### Worked example: band gap and ionisation energy of films that contain oxygen

The table below lists the band gap and ionisation energy of 9 films that contain oxygen, all calculated with PBEsol in GPAW 26.7.0. Before these calculations, the structures were relaxed with HSE06, a different method.

| crystal | crystal structure | film | band gap (eV) | ionisation energy (eV) |
|---|---|---|---|---|
| BeO(101) | P4_2/mnm | 11.6 Å | 6.07 | 6.979 |
| SrTa2O6(11-20) | P-31m | 10.6 Å | 4.06 | 7.621 |
| YTaO4(110) | C2/c | 9.5 Å | 3.70 | 5.355 |
| HfGeO4(101) | I4_1/a | 8.8 Å | 3.29 | 6.203 |
| TaGaO4(010) | P2/c | 11.2 Å | 3.00 | 7.506 |
| Li2O(311) | antifluorite | 9.7 Å | 2.89 | 4.157 |
| TeO2(100) | P4_12_12 | 9.7 Å | 2.80 | 5.301 |
| TiO2(101) | I4_1/amd | 7.0 Å | 2.75 | 7.669 |
| ScVO4(101) | I4_1/a | 13.2 Å | 2.56 | 6.561 |

The band gap does not follow the ionisation energy in any obvious way here. The band gap is largest for BeO(101), at 6.07 eV, and smallest for ScVO4(101), at 2.56 eV.